Table of maximum gap near the Fermi level and change in volume per atom for point defects in crystals that contain lutetium

Below are the maximum gap near the Fermi level and change in volume per atom of 8 point defects in crystals that contain lutetium. The values come from PBEsol calculations done in the unnamed code, not from measurement.

| crystal | crystal structure | defect | max. gap near the Fermi level (eV) | change in volume (%) |
|---|---|---|---|---|
| LaLuF6 | P2/m | In-doped, cell of 32 atoms | 5.36 | -2.86 |
| LuTa2InO8 | P2 | Sc-doped, cell of 48 atoms | 3.62 | -0.83 |
| LuYTa2O8 | C2 | 6.25% N | 3.04 | 0.60 |
| SrLu2O4 | Cmcm | Ca-doped, cell of 28 atoms | 2.85 | -1.25 |
| Lu2NbVO8 | I-4 | Zr-doped, cell of 24 atoms | 2.57 | -2.33 |
| LuVO4 | I4_1/a | Sn-doped, cell of 24 atoms | 2.44 | 2.77 |
| KLuS2 | C2/m | 25% Hf, −1.5% biaxial strain in the (10-10) plane | 1.76 | -2.15 |
| LuTlSe2 | R-3m | 12.5% P | 0.52 | -2.39 |

The maximum gap near the Fermi level ranges from 0.52 eV for LuTlSe2 with 12.5% P to 5.36 eV for In-doped LaLuF6. We see no clear connection between the maximum gap near the Fermi level and the change in volume per atom among these crystals.